The table lists minimum direct gap and effective hole mass for 21 crystals that contain boron, calculated with mBJ in VASP 6.6.1. All structures were relaxed with PBEsol before these calculations.

| crystal | structure | minimum direct gap (eV) | hole mass (mₑ) |
|---|---|---|---|
| GaIn2BAs4 | I-4 | 1.25 | 0.180 |
| AlGa2BAs4 | Pm | 0.85 | 0.244 |
| B2SbAs | R3m | 1.93 | 0.245 |
| In2BP3 | I-4m2 | 1.02 | 0.273 |
| B3SbAsP | P3m1 | 2.00 | 0.289 |
| Ga2BP3 | I-4m2 | 1.44 | 0.307 |
| BAs | wurtzite | 2.75 | 0.319 |
| AlB2AsP2 | I-4m2 | 1.36 | 0.345 |
| Al2BAsP2 | I-4m2 | 1.49 | 0.350 |
| BP | wurtzite | 3.59 | 0.393 |
| Al2BP3 | I-4m2 | 1.77 | 0.405 |
| AlBP2 | P3m1 | 1.92 | 0.452 |
| InBN2 | R3m | 1.55 | 0.501 |
| BN | zinc blende | 10.33 | 0.557 |
| BN | wurtzite | 9.67 | 0.715 |
| GaBN2 | P3m1 | 4.21 | 0.797 |
| GaInB2N4 | I-4 | 3.85 | 1.226 |
| ScBN2 | R3m | 3.66 | 3.158 |
| RbBe2BO3F2 | R32 | 9.91 | 3.709 |
| KBe2BO3F2 | R32 | 10.14 | 3.876 |
| BPO4 | I-4 | 10.32 | 4.978 |

The effective hole mass is largest for BPO4, at 4.978 mₑ, and smallest for GaIn2BAs4, at 0.180 mₑ. As a rule, where the effective hole mass is larger, the minimum direct gap is larger too. Not every pair follows the rule. The effective hole mass of AlB2AsP2 is larger than that of B2SbAs, 0.345 mₑ against 0.245 mₑ, yet its minimum direct gap, 1.36 eV, is smaller than that of B2SbAs, 1.93 eV. In Al2BP3 0.405 mₑ, Ga2BP3 0.307 mₑ, In2BP3 0.273 mₑ, only one element changes, moving down its group, and the effective hole mass drops with every step. The mean effective hole mass is 4.188 mₑ for the 3 crystals that contain oxygen and 0.598 mₑ for all others.